## Calculated density and minimum optical phonon frequency for crystals that contain germanium

This entry collects density and minimum optical phonon frequency for 9 crystals that contain germanium. None of the values is measured: I calculated all of them in VASP with PBE.

| crystal | structure | density (g/cm³) | min. optical phonon at Γ (cm⁻¹) |
|---|---|---|---|
| ZrHfGe2O8 | I-4m2 | 6.21 | 112 |
| LuNi2Ge2 | I4/mmm | 9.17 | 69 |
| MgGeSeS | R3m | 4.15 | 65 |
| Rb2GeF6 | P-3m1 | 3.89 | 54 |
| SiGe9 | R3m | 4.83 | 45 |
| LaPd2Ge2 | I4/mmm | 8.33 | 43 |
| Ge3Pb | Cmcm | 6.19 | 28 |
| Si3Ge4Pb | Amm2 | 4.95 | 23 |
| BaMoGeO6 | P312 | 4.94 | −56 |

In this table the density and the minimum optical phonon frequency show no clear relation. The highest density in the table belongs to LuNi2Ge2 (9.17 g/cm³), the lowest to Rb2GeF6 (3.89 g/cm³).

Where the table gives a phonon frequency below zero, I mean an imaginary frequency by it, and I read it as a sign that the structure is not stable in this form. These calculations say nothing about whether each crystal can be made. Some of them exist only on paper.